Calculated values: effective electron mass, formation energy and mean nearest-neighbour distance of crystals that contain antimony

The table lists the effective electron mass, formation energy and mean nearest-neighbour distance of 7 crystals that contain antimony, calculated with rev-vdW-DF2 in Quantum ESPRESSO 7.5. The mean atomic mass is not a calculated result but follows directly from the chemical formula. Calculations of this kind do not establish whether all of these crystals can be synthesized, and some of them exist only as theoretical structures.

```
crystal,structure,electron mass (mₑ),formation energy (eV/atom),mean nearest-neighbour distance (Å),mean atomic mass (u)
GeBi3SbTe7,P3m1,0.115,-0.183,3.0645,142.88
GeBi2Sb2Te7,P-3m1,0.132,-0.169,3.0602,135.61
Ge2Bi3SbTe8,Pm,0.102,-0.165,3.0169,136.77
GeBiSbTe4,C2/m,0.097,-0.147,2.9883,130.54
GeBi3SbS7,P3m1,0.224,-0.417,2.7528,87.15
Sc3GeSbSe7,P3m1,0.960,-1.152,2.7047,73.50
Si2Sb2Te3S3,P1,0.189,-0.278,2.4068,77.87
```

Of all entries, the largest mean nearest-neighbour distance belongs to GeBi3SbTe7 (3.0645 Å) and the smallest mean nearest-neighbour distance to Si2Sb2Te3S3 (2.4068 Å). In most pairs of crystals, the one whose mean atomic mass is higher also has the larger mean nearest-neighbour distance. Ge2Bi3SbTe8 has a higher mean atomic mass than GeBi2Sb2Te7 (136.77 u against 135.61 u), yet its mean nearest-neighbour distance is smaller, at 3.0169 Å against 3.0602 Å.